Here we look at 15 crystals of space group P4/mmm. Their mean nearest-neighbour distance and density were calculated in GPAW 26.7.0 with PBEsol, and the table below shows the results. Keep in mind that the mean atomic mass needs no calculation at all: the formula alone determines it.

```
crystal     mean nearest-neighbour distance (Å)  density (g/cm³)  mean atomic mass (u)
KSiB12                                    1.855              2.3                    14
Mg3Cu2P2S                                 2.504              3.9                    37
KCu4S3                                    2.427              4.8                    49
BaAl2PbO6                                 2.050              7.3                    49
Zr2CN                                     2.302              7.1                    52
Co2PtRuSi8                                2.336              6.3                    53
Ti5Cu3                                    2.668              6.1                    54
Al6AuSn                                   2.843              5.6                    60
Co9Ni2Pt                                  2.458             10.7                    70
LiZnAg2                                   2.687              8.0                    72
TlCu4Se3                                  2.542              7.8                    87
InPbO2                                    2.519              9.2                    89
TiMoTe4                                   2.884              7.3                   109
CsZn4Bi2As                                2.828              7.0                   111
NbRhIr2                                   2.735             16.6                   145
```

If you plot the mean nearest-neighbour distance against the mean atomic mass, most points follow a rising trend, so a higher mean atomic mass usually means a larger mean nearest-neighbour distance. You can see an exception in InPbO2 and Al6AuSn: InPbO2 has the higher mean atomic mass of the two, 89 u compared with 60 u, and still its mean nearest-neighbour distance (2.519 Å) is smaller than that of Al6AuSn (2.843 Å).